Let me start with what is in the table: 7 crystals that contain zirconium and their elastic constant C44, maximum zone-centre phonon frequency without LO shift and density, each value from a MACE calculation with MACE-MPA-0.

| crystal | structure | C44 (GPa) | max. phonon at Γ, no LO shift (cm⁻¹) | density (g/cm³) |
|---|---|---|---|---|
| ZrHfN2 | P-6m2 | 127 | 604.6 | 10.34 |
| ZrRu2Mo | P4/mmm | 39 | 175.5 | 9.80 |
| ZrTiGe | P-62m | 104 | 274.6 | 6.51 |
| ZrRuPb2O6 | Fm-3m | 40 | 755.9 | 8.48 |
| ZrTiN2 | P4/mmm | 100 | 510.1 | 6.23 |
| ZrTa2Ge3 | P-3m1 | 113 | 225.1 | 9.97 |
| Zr3Hf4N7 | R-3m | 149 | 469.6 | 10.81 |

Of all the crystals here, Zr3Hf4N7 gives the highest elastic constant C44, 149 GPa, and ZrRu2Mo the lowest elastic constant C44, 39 GPa. On the whole, elastic constant C44 and density go up together, in the sense that crystals whose elastic constant C44 is higher mostly have a higher density. Not every pair fits. With 104 GPa, ZrTiGe has a higher elastic constant C44 than ZrRu2Mo (39 GPa), and still its density of 6.51 g/cm³ is lower than that of ZrRu2Mo, 9.80 g/cm³. Split the table into the 3 crystals that contain nitrogen and the others, and the mean elastic constant C44 is 125 GPa for the first group and 74 GPa for the second.